### Table of elastic constant C11, shear modulus and minimum optical phonon frequency for crystals of space group R32

Below are the elastic constant C11, shear modulus and minimum optical phonon frequency of 13 crystals of space group R32, all calculated with SevenNet-l3i5 in SevenNet.

| crystal | C11 (GPa) | shear modulus (GPa) | min. optical phonon at Γ (cm⁻¹) |
|---|---|---|---|
| CrWMoN3 | 499.20 | 132.24 | -97.5 |
| CdPbO3 | 181.51 | 36.50 | 77.3 |
| NbCrWN3 | 403.33 | 86.89 | -118.8 |
| ZnSiO3 | 302.75 | 70.80 | 70.9 |
| ScAlO3 | 352.57 | 95.93 | 196.8 |
| VW2N3 | 479.52 | 121.76 | 68.3 |
| VMo2N3 | 457.61 | 113.50 | 61.3 |
| Cr6As5P | 142.19 | 49.99 | 55.5 |
| ZnSnO3 | 241.83 | 48.57 | 80.2 |
| Ca6Ti2ZnCoO12 | 170.33 | 45.87 | 81.8 |
| HgGeO3 | 208.93 | 24.47 | -60.7 |
| LaIn3B4O12 | 236.26 | 30.55 | -32.2 |
| RbMg2BO3F2 | 92.59 | 16.34 | 38.7 |

Where the elastic constant C11 is higher, the shear modulus tends to be higher too. LaIn3B4O12 and Cr6As5P go the other way. The elastic constant C11 is 236.26 GPa for LaIn3B4O12 and 142.19 GPa for Cr6As5P, so higher for LaIn3B4O12, but the shear modulus of LaIn3B4O12 is lower, 30.55 GPa against 49.99 GPa. A mean elastic constant C11 of 459.91 GPa holds for the 4 crystals that contain nitrogen, compared with 214.33 GPa for the others. Of all the crystals here, CrWMoN3 has the highest elastic constant C11 (499.20 GPa) and RbMg2BO3F2 the lowest (92.59 GPa). About the phonon table: frequencies shown with a minus sign are imaginary, so the structure they belong to is not stable as given.